Below are 8 crystals of three elements with their transverse speed of sound and lattice thermal conductivity at 300 K, all computed at the PBEsol level using VASP.

| crystal | structure | transverse speed of sound (km/s) | lattice thermal conductivity at 300 K (W/(m K)) |
|---|---|---|---|
| B2PN | Pmc2_1 | 8.2 | 148.9 |
| CuPN2 | I-42d | 4.4 | 14.8 |
| GeSnO4 | Cmmm | 4.0 | 29.9 |
| Ga3AsP2 | I-4m2 | 3.3 | 37.0 |
| ZrCoSb | half-Heusler | 3.2 | 23.8 |
| NaInS2 | R-3m | 2.8 | 2.7 |
| Ga3Sb2P | Imm2 | 2.6 | 17.8 |
| TlBiTe2 | R-3m | 1.6 | 1.3 |

Looking across the table, lattice thermal conductivity at 300 K and transverse speed of sound mostly move together, a higher lattice thermal conductivity at 300 K usually meaning a higher transverse speed of sound. Ga3AsP2 runs against this trend: its lattice thermal conductivity at 300 K is higher than that of CuPN2 (37.0 W/(m K) against 14.8 W/(m K)), yet its transverse speed of sound, at 3.3 km/s, is lower than the 4.4 km/s of CuPN2. The 4 crystals that contain phosphorus have a mean transverse speed of sound of 4.6 km/s, the others 2.9 km/s.